## Maximum atomic spin moment and gap between filled and empty levels of point defects in crystals that contain oxygen

This entry collects 11 point defects in crystals that contain oxygen. For each one I list the maximum atomic spin moment and gap between filled and empty levels, calculated in VASP at the TPSS level. Before these runs, the structures were relaxed with r2SCAN.

| crystal | crystal structure | defect | max. spin moment of an atom (μB) | gap between filled and empty levels (eV) |
|---|---|---|---|---|
| HfTiO4 | Pc | H interstitial, cell of 25 atoms | 0.5 | 0.4 |
| RbMgBO3 | P6_3/mmc | Si-doped, cell of 36 atoms | 0.2 | 1.6 |
| BaZrO3 | I4/mcm | 8.33% N | 0.5 | 0.0 |
| RbHf2GaO6 | P4/mmm | Ga-on-Hf antisite, cell of 30 atoms | 0.3 | 0.0 |
| Hf2GeSnO8 | Pmmm | Hf vacancy (site 2 of 3), cell of 23 atoms | 0.5 | 0.0 |
| YNbO4 | P2/c | Ti-doped, cell of 24 atoms | 0.8 | 0.3 |
| ZnSnO3 | R32 | Zn vacancy, cell of 39 atoms | 0.2 | 0.1 |
| MnAgPO4 | P-1 | Sn-doped, cell of 28 atoms | 4.5 | 0.1 |
| WO3 | ReO3 type | H interstitial, cell of 33 atoms | 0.4 | 0.1 |
| Na2MoO4 | spinel | Mo vacancy, cell of 27 atoms | 1.2 | 2.0 |
| InBO3 | R-3c | In vacancy, cell of 39 atoms | 0.3 | 0.0 |

I find no clear relation between the maximum atomic spin moment and the gap between filled and empty levels in this table.